Computed lattice parameter a, elastic constant C12 and Young's modulus of crystals of space group Pm-3m that contain oxygen

For 7 crystals of space group Pm-3m that contain oxygen, the lattice parameter a, elastic constant C12 and Young's modulus were calculated at the r2SCAN level in the unnamed code. The results are tabulated below. The mean atomic mass column was taken from the formula, not from the calculations.

```
crystal   a (Å)  C12 (GPa)  mean atomic mass (u)  Young's modulus (GPa)
VO       3.8922     115.51                    33                 419.83
WO       4.1163     198.73                   100                 317.92
TaO      4.2085     121.43                    98                 443.29
NbO      4.2181     108.36                    54                 396.46
Ca3TaO4  4.6475      74.85                    46                 219.17
Ca3SnO   4.8168      30.36                    51                 120.11
Sr3SnO   5.1461      24.63                    80                  93.67
```

A higher elastic constant C12 mostly went together with a smaller lattice parameter a. WO and VO went against this trend. WO had the higher elastic constant C12 of the two (198.73 GPa against 115.51 GPa), yet its lattice parameter a was larger: 4.1163 Å against 3.8922 Å.

Replacing one element by the next one down its group did not change the elastic constant C12 in one direction (VO 115.51 GPa, NbO 108.36 GPa, TaO 121.43 GPa). The highest elastic constant C12 in the table belonged to WO, at 198.73 GPa, and the lowest to Sr3SnO, at 24.63 GPa.